**Table of band gaps for a set of crystals of space group R-3 that contain oxygen**

The table below lists the band gaps of 10 crystals of space group R-3 that contain oxygen, as calculated with G0W0@PBEsol in VASP. Before the present calculations, PBEsol had been used to relax the crystal structures. The mean atomic mass is given by the composition and is therefore independent of the calculations reported here.

<table>
<tr><th>crystal</th><th>band gap (eV)</th><th>mean atomic mass (u)</th></tr>
<tr><td>Al2O3</td><td>8.5</td><td>20.4</td></tr>
<tr><td>MgZrB2O6</td><td>6.8</td><td>23.3</td></tr>
<tr><td>AlGaO3</td><td>6.4</td><td>28.9</td></tr>
<tr><td>CaSnB2O6</td><td>6.3</td><td>27.6</td></tr>
<tr><td>CaCdC2O6</td><td>6.0</td><td>27.3</td></tr>
<tr><td>Ba2LaSbO6</td><td>5.9</td><td>63.1</td></tr>
<tr><td>MgTiO3</td><td>5.8</td><td>24.0</td></tr>
<tr><td>LaZn2SbO6</td><td>4.5</td><td>48.7</td></tr>
<tr><td>TiHgB2O6</td><td>3.8</td><td>36.6</td></tr>
<tr><td>LaCd2SbO6</td><td>3.2</td><td>58.1</td></tr>
</table>

The table shows a tendency for the mean atomic mass to decrease as the band gap increases, though not without exceptions. This does not hold for AlGaO3 and MgTiO3. The band gap is 6.4 eV for AlGaO3 and 5.8 eV for MgTiO3, while the mean atomic mass is 28.9 u and 24.0 u, so the mean atomic mass of AlGaO3 is higher. The values of band gap are bounded by those of Al2O3 and LaCd2SbO6, at 8.5 eV and 3.2 eV respectively.